I ran LDA calculations in VASP for 10 crystals of space group P-3m1 that contain tin, and the table below gives the density, density of states near the Fermi level and mean nearest-neighbour distance that came out of them.

\begin{tabular}{lrrr}
\hline
crystal & density (g/cm³) & DOS within 0.2 eV of the Fermi level (states/eV per atom) & mean nearest-neighbour distance (Å) \\
\hline
CoAuSn2 & 11.061 & 0.538 & 2.58 \\
LiAuSn2 & 8.692 & 0.349 & 2.70 \\
InAuSn2 & 9.148 & 0.353 & 2.84 \\
CuAuSn2 & 10.445 & 0.312 & 2.65 \\
Co2NiSn6 & 8.752 & 0.378 & 2.61 \\
ZnAu2SnO4 & 9.914 & 0.637 & 2.04 \\
NiAuSn2 & 10.906 & 0.421 & 2.60 \\
ZnCu2SnO4 & 6.163 & 0.556 & 1.87 \\
ZnAg2SnO4 & 7.169 & 0.543 & 2.05 \\
CuPtSn2 & 10.965 & 0.351 & 2.64 \\
\hline
\end{tabular}

Of all the crystals in the table, InAuSn2 has the largest mean nearest-neighbour distance, at 2.84 Å, while ZnCu2SnO4 has the smallest, at 1.87 Å. The mean nearest-neighbour distance tends to move opposite to the density of states near the Fermi level, in the sense that crystals whose density of states near the Fermi level is higher mostly have a smaller mean nearest-neighbour distance.

Not every pair fits, though. InAuSn2 has a density of states near the Fermi level of 0.353 states/eV per atom and CuAuSn2 one of 0.312 states/eV per atom, so InAuSn2 is the one with the higher density of states near the Fermi level, and still its mean nearest-neighbour distance of 2.84 Å is larger than the 2.65 Å of CuAuSn2. A similar density of states near the Fermi level does not guarantee a similar mean nearest-neighbour distance: CoAuSn2 and ZnAg2SnO4 have densities of states near the Fermi level of 0.538 states/eV per atom and 0.543 states/eV per atom but mean nearest-neighbour distances of 2.58 Å and 2.05 Å. Stepping down the group for the one element that changes does not move the mean nearest-neighbour distance consistently either way, as the series ZnCu2SnO4 1.87 Å, ZnAg2SnO4 2.05 Å, ZnAu2SnO4 2.04 Å shows. The volumes from LDA are usually slightly smaller than measured ones, and the densities correspondingly slightly too high.